The table lists the density of states near the Fermi level and lattice parameter b of 10 crystals of space group P2/m, calculated with r2SCAN+rVV10 in VASP 6.6.1.

\begin{tabular}{lrr}
\hline
crystal & DOS within 0.2 eV of the Fermi level (states/eV per atom) & b (Å) \\
\hline
TiSnS4 & 0.1 & 3.5366 \\
TiSnSe2S2 & 0.2 & 3.6003 \\
ZrTa2NbN4 & 0.4 & 3.1406 \\
MoSnS4 & 0.4 & 3.4573 \\
ReSnSe4 & 0.5 & 3.7011 \\
MoSnSe4 & 0.5 & 3.5936 \\
TaMoTe4 & 0.5 & 3.6267 \\
NbPtSe4 & 0.6 & 3.6468 \\
MoSnTe4 & 0.6 & 3.7252 \\
TiW3 & 0.8 & 4.4445 \\
\hline
\end{tabular}

Crystals with a larger lattice parameter b tend to have a higher density of states near the Fermi level as well, though not without exceptions. An exception is seen for TiSnS4 and ZrTa2NbN4: TiSnS4 has the larger lattice parameter b of the two (3.5366 Å against 3.1406 Å), yet its density of states near the Fermi level is lower (0.1 states/eV per atom against 0.4 states/eV per atom). If the table is divided, the 3 crystals that contain sulfur give a mean density of states near the Fermi level of 0.2 states/eV per atom, and the others give 0.6 states/eV per atom.